Work function and density of states near the Fermi level for films that contain lithium

The table holds calculated work function and density of states near the Fermi level. It covers 14 films that contain lithium. The method is PBE, and the program is CP2K 2026.2.

| crystal | crystal structure | film | work function (eV) | DOS within 0.2 eV of the Fermi level (states/eV per atom) |
|---|---|---|---|---|
| Li2HfAg3(110) | – | 13 Å, Hf at the surface | 3.9 | 0.53 |
| LiCo2CuSi4(010) | – | 12 Å, Li at the surface | 2.5 | 0.43 |
| LiNiO2(001) | I4_1/amd | 6.2 Å | 5.0 | 0.52 |
| Li5Mg2(110) | – | 11 Å, Mg at the surface | 3.6 | 0.50 |
| LiMgHgPd(110) | F-43m | 6.9 Å | 4.0 | 0.50 |
| LiGaCuPTe(110) | – | 10 Å, Cu at the surface | 4.9 | 0.29 |
| LiCd(111) | Fd-3m | 7.8 Å | 3.0 | 0.37 |
| LiZr4CuPt2(110) | – | 9 Å, Li at the surface | 3.9 | 1.32 |
| LiAu(0001) | – | 10 Å, Au at the surface | 4.6 | 0.34 |
| LiCoAs(100) | P4/nmm | 9.4 Å | 4.2 | 0.66 |
| LiPd3(111) | Cu3Au type | 4.5 Å | 4.8 | 1.09 |
| LiNi2Sn(110) | Heusler | 6.4 Å | 4.2 | 0.61 |
| Li3In(100) | I4/mmm | 4.2 Å | 3.1 | 0.49 |
| LiNiP(100) | – | 8 Å, Li at the surface | 4.4 | 0.59 |

The density of states near the Fermi level ranges from 0.29 states/eV per atom for LiGaCuPTe(110) to 1.32 states/eV per atom for LiZr4CuPt2(110). In this table, density of states near the Fermi level and work function show no clear relation.